Quantum ESPRESSO calculations at the LDA level gave the change in volume per atom, distance to the site's neighbours and substitution energy of the 9 point defects in crystals that contain niobium listed here.

\begin{tabular}{lrrrrr}
\hline
crystal & crystal structure & defect & change in volume (\%) & mean distance to neighbours (Å) & substitution energy (eV) \\
\hline
BaNbO3 & P6\_3/mmc & La-doped, cell of 30 atoms & -0.844 & 2.8855 & 0.166 \\
Ta3Nb2 & C2/m & Mo-doped, cell of 25 atoms & -0.598 & 2.7749 & -0.267 \\
TaNbP2 & Imm2 & Ge-doped, +0.5\% biaxial strain in the (010) plane, cell of 36 atoms & 0.480 & 2.5612 & 1.763 \\
NbCrAlC & P6\_3mc & Ge-doped, cell of 32 atoms & 3.871 & 2.3885 & 3.063 \\
NbAlO4 & Cmmm & As-doped, cell of 24 atoms & 6.598 & 2.3714 & 8.530 \\
Nb4CN3 & Cmm2 & H-doped, cell of 32 atoms & -0.167 & 2.2333 & 1.667 \\
TiNbPb2O6 & P4/mmm & V-doped, cell of 40 atoms & -0.415 & 1.9650 & 1.853 \\
NaNbO3 & R3c & Ti-doped, cell of 40 atoms & -0.595 & 1.9383 & 1.572 \\
Nb2Cr2CN & P4mm & Co-doped, cell of 24 atoms & -0.194 & 1.8810 & 0.698 \\
\hline
\end{tabular}

The largest distance to the site's neighbours belongs to La-doped BaNbO3, the smallest to Co-doped Nb2Cr2CN. Substitution energy and distance to the site's neighbours show no clear relation in this table. The defects are neutral, and their energies are for atoms exchanged with the pure elements.